A table of calculated band gap, electron affinity and ionisation energy for films that contain phosphorus

Calculations with HSE06@PBE in GPAW gave the band gap, electron affinity and ionisation energy for 9 films that contain phosphorus, which are tabulated below. The geometries were taken from an earlier relaxation with PBEsol.

| crystal | crystal structure | film | band gap (eV) | electron affinity (eV) | ionisation energy (eV) |
|---|---|---|---|---|---|
| BP(110) | zinc blende | 11.2 Å | 1.00 | 4.97 | 5.97 |
| GaInP2(110) | I-42d | 6.0 Å | 1.17 | 4.53 | 5.71 |
| B3AsP2(110) | – | 10 Å, As at the surface | 1.28 | 4.32 | 5.60 |
| Al3Sb2P(100) | Imm2 | 10.5 Å | 1.24 | 4.23 | 5.46 |
| Ga2InP3(010) | Imm2 | 17.7 Å | 1.49 | 4.19 | 5.68 |
| ZnSnP2(110) | I-42d | 4.0 Å | 1.84 | 3.99 | 5.83 |
| Al3In2P5(100) | Imm2 | 8.0 Å | 2.12 | 3.92 | 6.04 |
| Al4GaP5(100) | Imm2 | 3.9 Å | 2.94 | 3.51 | 6.45 |
| Al2GaAsP2(11-20) | P3m1 | 3.9 Å | 2.73 | 3.46 | 6.19 |

The calculations placed BP(110) at the top of the range in electron affinity, with 4.97 eV, and Al2GaAsP2(11-20) at the bottom, with 3.46 eV. A larger electron affinity was, as a rule, accompanied by a smaller band gap.

Against this tendency, the electron affinity of B3AsP2(110) (4.32 eV) exceeded that of Al3Sb2P(100) (4.23 eV), while the band gap of B3AsP2(110), at 1.28 eV, was larger than that of Al3Sb2P(100), at 1.24 eV. The mean electron affinity was 3.78 eV among the 4 crystals that contain aluminium and 4.40 eV among the others.